For 9 crystals that contain boron, the density and volume per atom were computed with PBEsol+D3 using GPAW 26.7.0, and the results are collected in the following table. Unlike the other columns, the mean atomic mass is obtained directly from the composition.

```
crystal    structure  density (g/cm³)  volume per atom (Å³)  mean atomic mass (u)
BP       zinc blende              3.0                  11.4                 20.89
BN          wurtzite              3.5                   5.8                 12.41
BN       zinc blende              3.6                   5.8                 12.41
TiB2          P6/mmm              4.7                   8.2                 23.16
CrB2          P6/mmm              5.6                   7.3                 24.54
ZrB2          P6/mmm              6.3                   9.9                 37.61
NbB2          P6/mmm              7.1                   8.9                 38.18
HfB2          P6/mmm             11.5                   9.7                 66.70
WB2           P6/mmm             13.3                   8.5                 68.49
```

The lowest density was calculated for BP, 3.0 g/cm³, whereas WB2 reaches the highest density in the set, 13.3 g/cm³. A broad positive relation between mean atomic mass and density is observed: a higher mean atomic mass mostly goes with a higher density. A counterexample is BP, whose mean atomic mass (20.89 u) is higher than that of BN (zinc blende) (12.41 u) but whose density (3.0 g/cm³) is lower than the value for BN (zinc blende) (3.6 g/cm³). Although the atoms of BP are heavier, it is the less dense of the two, because they take up more room: 11.4 Å³ per atom against 5.8 Å³ for BN (zinc blende). A steady increase of the density is observed on going down the group in TiB2 4.7 g/cm³, ZrB2 6.3 g/cm³, HfB2 11.5 g/cm³.